For 20 crystals of the Cu3Au type, the table gives the mean nearest-neighbour distance and density as we calculate them with r2SCAN, using the unnamed plane-wave code. The column of mean atomic masses needs no calculation, since the formula fixes it.

| crystal | mean nearest-neighbour distance (Å) | mean atomic mass (u) | density (g/cm³) |
|---|---|---|---|
| TaIr3 | 2.756 | 189.40 | 21.2 |
| Pt3Rh | 2.762 | 172.04 | 19.2 |
| ZrIr3 | 2.796 | 166.97 | 17.9 |
| AgW3 | 2.822 | 164.85 | 17.2 |
| CuPt3 | 2.732 | 162.20 | 18.7 |
| LaSn3 | 3.393 | 123.76 | 7.4 |
| TaRh3 | 2.732 | 122.42 | 14.1 |
| InCd3 | 3.181 | 113.01 | 8.2 |
| SrSn3 | 3.425 | 110.94 | 6.5 |
| InPd3 | 2.828 | 108.52 | 11.3 |
| Zr3Ag | 3.110 | 95.39 | 7.4 |
| TaCo3 | 2.546 | 89.44 | 12.7 |
| Ti3Au | 2.866 | 85.14 | 8.5 |
| Cu3Ag | 2.635 | 74.63 | 9.6 |
| Ti3Pd | 2.843 | 62.51 | 6.4 |
| FeCo3 | 2.501 | 58.16 | 8.7 |
| Zn3Al | 2.759 | 55.78 | 6.2 |
| LiGa3 | 2.829 | 54.03 | 5.6 |
| TiAl3 | 2.797 | 32.20 | 3.5 |
| Li3Cu | 2.776 | 21.09 | 2.3 |

Of all entries, TaIr3 shows the highest density (21.2 g/cm³) and Li3Cu the lowest density (2.3 g/cm³). As a tendency, the table pairs a higher mean atomic mass with a higher density. LaSn3 and TaCo3 go against this tendency. The mean atomic mass of LaSn3 is higher (123.76 u against 89.44 u), yet its density is lower (7.4 g/cm³ against 12.7 g/cm³). For LaSn3 the mean atomic mass is higher than for TaCo3, yet the density is lower. This follows from the volume per atom, 27.62 Å³ against 11.67 Å³. Down the group, the density grows step by step: TaCo3 12.7 g/cm³, TaRh3 14.1 g/cm³, TaIr3 21.2 g/cm³. Averaged over the 3 crystals that contain tantalum, the density is 16.0 g/cm³, against 9.7 g/cm³ for the remaining crystals.